The table lists the mean nearest-neighbour distance, electron affinity and ionisation energy of 9 films with (11-20) faces. All values were calculated with PBEsol in VASP.

```
crystal             crystal structure   film  mean nearest-neighbour distance (Å)  electron affinity (eV)  ionisation energy (eV)
Cd2TeSe(11-20)                   P3m1  4.4 Å                                2.614                     3.5                    5.72
Ga2In3As2P3(11-20)                R3m  8.2 Å                                2.441                     4.0                    5.12
Al4SbAs2P(11-20)                  R3m  8.1 Å                                2.434                     4.4                    5.19
GaInAsN(11-20)                   P3m1  5.4 Å                                2.145                     4.6                    4.78
WSiC2(11-20)                      R3m  6.2 Å                                1.877                     4.7                    4.79
InAgGe2O6(11-20)                  R-3  5.2 Å                                1.864                     4.8                    5.71
MgGeN2(11-20)                    P3m1  6.4 Å                                1.847                     4.0                    5.08
AlGaO3(11-20)                     R3c  4.9 Å                                1.834                     4.8                    6.84
AlBPN(11-20)                      R3m  4.7 Å                                1.687                     4.7                    5.15
```

The mean nearest-neighbour distance and the electron affinity tend to move in opposite directions. A larger mean nearest-neighbour distance mostly goes with a smaller electron affinity. Compare GaInAsN(11-20) and MgGeN2(11-20). GaInAsN(11-20) has a larger mean nearest-neighbour distance, 2.145 Å against 1.847 Å. Yet its electron affinity is larger, 4.6 eV against 4.0 eV. InAgGe2O6(11-20) and AlBPN(11-20) are another exception. InAgGe2O6(11-20) has the larger mean nearest-neighbour distance (1.864 Å against 1.687 Å), but its electron affinity is larger: 4.8 eV against 4.7 eV.